# Computed effective hole mass and band gap for a set of crystals that contain aluminium

Calculated effective hole mass and band gap are given below for 11 crystals that contain aluminium. All values were obtained with PBE+D4 using CP2K 2026.2. Before these calculations, the structures had been relaxed using PBE.

```
crystal	structure	hole mass (mₑ)	band gap (eV)
Al2InSb3	P3m1	0.09	0.489
Al2GaAs2P	Imm2	0.22	1.478
AlInHgTe2Se2	C2	0.23	0.809
Al4SbAsP2	Cm	0.25	0.863
Al3As2P	Imm2	0.27	1.491
Al6SbAsP4	Cm	0.28	0.696
Al2Ga5InP8	Cm	0.28	1.168
Al2InP3	P3m1	0.30	1.389
AlGa5N6	R3	0.45	2.088
Al2Ga5InN8	Cm	0.57	1.623
AlGa2InO6	Cm	5.67	1.635
```

In terms of band gap, AlGa5N6 comes top with 2.088 eV and Al2InSb3 bottom with 0.489 eV. Crystals with a larger band gap generally have a larger effective hole mass as well, though not without exception. The tendency does not hold for Al2GaAs2P and Al6SbAsP4. Although Al2GaAs2P has a larger band gap (1.478 eV, against 0.696 eV for Al6SbAsP4), its effective hole mass of 0.22 mₑ is smaller than the 0.28 mₑ of Al6SbAsP4. A similar band gap does not guarantee a similar effective hole mass: Al2Ga5InN8 and AlGa2InO6 have a band gap of 1.623 eV and 1.635 eV, but an effective hole mass of 0.57 mₑ and 5.67 mₑ.